Here are calculated values for 9 crystals with the bcc structure, covering lattice parameter a and density, obtained with BLYP+D4 using VASP.

| crystal | a (Å) | density (g/cm³) |
|---|---|---|
| Li | 3.40 | 0.6 |
| Ti | 3.24 | 4.7 |
| V | 2.98 | 6.4 |
| In | 3.83 | 6.8 |
| Sb | 3.80 | 7.4 |
| Ag | 3.28 | 10.2 |
| Hf | 3.54 | 13.3 |
| Ta | 3.33 | 16.3 |
| W | 3.18 | 19.0 |

In has the largest lattice parameter a in the table at 3.83 Å, while V has the smallest at 2.98 Å. The lattice parameter a does not follow the density in any clear way in this set.